# Point defects in crystals that contain germanium and their calculated change in volume per atom and maximum gap near the Fermi level

For 11 point defects in crystals that contain germanium, the change in volume per atom and maximum gap near the Fermi level were computed at the r2SCAN level with VASP. The results are collected in the table.

```
crystal,crystal structure,defect,change in volume (%),max. gap near the Fermi level (eV)
Si5Ge2,Imm2,"C-doped, cell of 28 atoms",-4.8,0.208
Mg2TiGeO6,R3,"Si-doped, cell of 40 atoms",-1.2,3.766
ZnGeN2,R-3m,"Li-doped, cell of 28 atoms",-0.7,1.698
ZrGeO4,I4_1/a,"Hf-doped, cell of 24 atoms",-0.6,4.600
GeC,zinc blende,"N-doped, cell of 32 atoms",-0.3,1.577
Ge2SnN4,Cc,12.5% Fe,1.0,0.923
MgZnGeO4,C2/m,12.5% N,1.0,1.606
HfGe3O8,Cmmm,12.5% N,1.7,2.227
Si6GeC5,P31m,"Sn-doped, cell of 36 atoms",2.2,1.756
GeSn3O8,Immm,"H-doped, cell of 24 atoms",2.4,1.983
Si3GeO8,Cmmm,"Bi-doped, cell of 24 atoms",22.5,2.815
```

No systematic connection is found between the change in volume per atom and the maximum gap near the Fermi level of the crystals listed. Of all entries, the change in volume per atom is largest for Bi-doped Si3GeO8 (22.5 %) and smallest for C-doped Si5Ge2 (−4.8 %).